I calculated the Fermi velocity and density of states near the Fermi level of 9 crystals of the CdI2 type with LDA, using FLEUR, and collected the results in the table below. I took the crystal structures as relaxed with PBEsol and did not relax them again. The mean atomic mass is not a result of the calculations. It follows directly from each formula.

| crystal | mean Fermi velocity (×10⁵ m/s) | DOS within 0.2 eV of the Fermi level (states/eV per atom) | mean atomic mass (u) |
|---|---|---|---|
| MgAl2 | 11.586 | 0.36 | 26.1 |
| Al2Ni | 6.035 | 0.40 | 37.6 |
| NbMo2 | 8.114 | 0.52 | 94.9 |
| NiTe2 | 6.102 | 0.53 | 104.6 |
| Ti2S | 2.216 | 0.56 | 42.6 |
| Al2Co | 4.013 | 0.70 | 37.6 |
| Co2Cu | 3.179 | 0.91 | 60.5 |
| Ti2N | 2.070 | 1.09 | 36.6 |
| CoIr2 | 4.524 | 1.14 | 147.8 |

I find the highest density of states near the Fermi level for CoIr2 (1.14 states/eV per atom) and the lowest density of states near the Fermi level for MgAl2 (0.36 states/eV per atom). As a rule, the density of states near the Fermi level is lower where the Fermi velocity is higher, though not in every case. CoIr2 has a higher Fermi velocity than Ti2S (4.524 ×10⁵ m/s against 2.216 ×10⁵ m/s), yet its density of states near the Fermi level is higher (1.14 states/eV per atom against 0.56 states/eV per atom). The mean density of states near the Fermi level comes to 0.92 states/eV per atom over the 3 crystals that contain cobalt, and to 0.58 states/eV per atom over all others.